## Crystals of space group Pmm2 that contain silicon and their calculated formation energy, mean nearest-neighbour distance and density

Calculated formation energy, mean nearest-neighbour distance and density for 6 crystals of space group Pmm2 that contain silicon are given in the table. The calculations used r2SCAN as implemented in the unnamed code. The mean atomic mass follows from the formula alone and was not calculated.

| crystal | formation energy (eV/atom) | mean nearest-neighbour distance (Å) | mean atomic mass (u) | density (g/cm³) |
|---|---|---|---|---|
| Zr2WMoSi4Ge4 | -0.185 | 2.73 | 72.09 | 7.64 |
| Pd2PtRuSi8 | -0.307 | 2.44 | 61.14 | 6.53 |
| Co2PdRuSi8 | -0.330 | 2.32 | 45.84 | 5.51 |
| Co2NiRuSi8 | -0.382 | 2.31 | 41.86 | 5.27 |
| Co2PtRuSi8 | -0.391 | 2.32 | 53.22 | 6.38 |
| Hf3SiGe2Sn2O16 | -2.572 | 1.92 | 50.09 | 7.52 |

The highest formation energy in the table belongs to Zr2WMoSi4Ge4 (-0.185 eV/atom), and the lowest to Hf3SiGe2Sn2O16 (-2.572 eV/atom). Crystals with a higher formation energy tend to have a larger mean nearest-neighbour distance as well, although the trend is not strict. One departure from the trend: Co2NiRuSi8 has a higher formation energy than Co2PtRuSi8 (-0.382 eV/atom versus -0.391 eV/atom), while its mean nearest-neighbour distance is smaller (2.31 Å versus 2.32 Å). For Co2NiRuSi8 -0.382 eV/atom, Co2PdRuSi8 -0.330 eV/atom, Co2PtRuSi8 -0.391 eV/atom, with one element exchanged down the periodic table, the formation energy is not monotonic.